Each row of the table belongs to one of 15 films with (100) faces and gives maximum atomic spin moment and work function, calculated with PBEsol in VASP.

```
crystal	crystal structure	film	max. spin moment of an atom (μB)	work function (eV)
GdAl3Cu(100)	I4mm	4.1 Å	6.824	4.23
Mn2Au5(100)	C2/m	9.0 Å	4.091	4.75
MnAs(100)	Pnma	8.1 Å	3.193	4.88
FeNi4(100)	C2/m	3.6 Å	2.823	5.01
Fe4Co(100)	C2/m	17.1 Å	2.778	4.26
MgCo3O4(100)	C2/m	14.3 Å	2.589	4.12
FeCo8(100)	I4/mmm	3.7 Å	2.355	4.46
Co4Pd3(100)	C2/m	5.2 Å	1.909	4.76
AlCo2Ni(100)	I4/mmm	7.0 Å	1.372	4.67
VO2(100)	rutile	9.1 Å	1.338	5.73
Fe2BiAs3(100)	–	10 Å, Bi at the surface	1.322	4.15
Sr2NbRuO6(100)	I4/m	11.1 Å	0.863	4.04
NbVSe4(100)	Cmmm	17.3 Å	0.835	5.01
Ni2Ag3(100)	–	8 Å, Ag at the surface	0.294	4.63
NiCu(100)	C2/m	4.0 Å	0.231	5.12
```

Of the crystals in the table, GdAl3Cu(100) has the largest maximum atomic spin moment, 6.824 μB, and NiCu(100) the smallest maximum atomic spin moment, 0.231 μB. The work function does not follow the maximum atomic spin moment in any clear way across these crystals. The maximum atomic spin moment hardly separates VO2(100) (1.338 μB) from Fe2BiAs3(100) (1.322 μB). Their work function, however, does: 5.73 eV for VO2(100) and 4.15 eV for Fe2BiAs3(100).